Distance to the site's neighbours, change in volume per atom, maximum gap near the Fermi level and maximum atomic spin moment of gallium-doped crystals

Calculations with r2SCAN+rVV10 in the unnamed code give the distance to the site's neighbours, change in volume per atom, maximum gap near the Fermi level and maximum atomic spin moment of the 12 gallium-doped crystals shown in the table.

| crystal | crystal structure | defect | mean distance to neighbours (Å) | change in volume (%) | max. gap near the Fermi level (eV) | max. spin moment of an atom (μB) |
|---|---|---|---|---|---|---|
| SiC2N4 | Pn-3m | Ga-doped, cell of 56 atoms | 1.6811 | -4.65 | 3.814 | 0.29 |
| ZrSiO4 | I4_1/amd | Ga-doped, cell of 36 atoms | 1.7899 | 1.96 | 5.063 | 0.09 |
| SiO2 | I-42d | Ga-doped, cell of 48 atoms | 1.8131 | 1.57 | 6.109 | 0.13 |
| YScSi2O7 | C2 | Ga-doped, cell of 33 atoms | 1.8187 | 2.04 | 4.803 | 0.61 |
| CaTiGeO5 | C2/c | Ga-doped, cell of 32 atoms | 1.8296 | 1.16 | 2.958 | 0.28 |
| Ti3Pb2O8 | C2/m | Ga-doped, cell of 26 atoms | 1.8434 | -0.53 | 1.994 | 0.36 |
| In2Ge2O7 | Fd-3m | Ga-doped, cell of 44 atoms | 1.9555 | 0.67 | 1.963 | 0.07 |
| Sr2SnO4 | Cmce | Ga-doped, cell of 28 atoms | 1.9813 | -2.01 | 3.730 | 0.22 |
| TiNiO3 | R-3 | Ga-doped, cell of 40 atoms | 2.0007 | 0.03 | 1.992 | 1.59 |
| BiFeO3 | R3c | Ga-doped, cell of 40 atoms | 2.0016 | -0.15 | 1.845 | 3.90 |
| Ca2SnO4 | Pbam | Ga-doped, cell of 56 atoms | 2.0560 | -0.77 | 3.453 | 0.13 |
| Ge3SnSe3S | Pm | Ga-doped, cell of 32 atoms | 2.4631 | 0.10 | 0.370 | 0.19 |

Plotting the maximum gap near the Fermi level against the maximum atomic spin moment for these entries gives no recognizable trend. Of all entries, Ga-doped BiFeO3 has the largest maximum atomic spin moment (3.90 μB) and Ga-doped In2Ge2O7 the smallest (0.07 μB).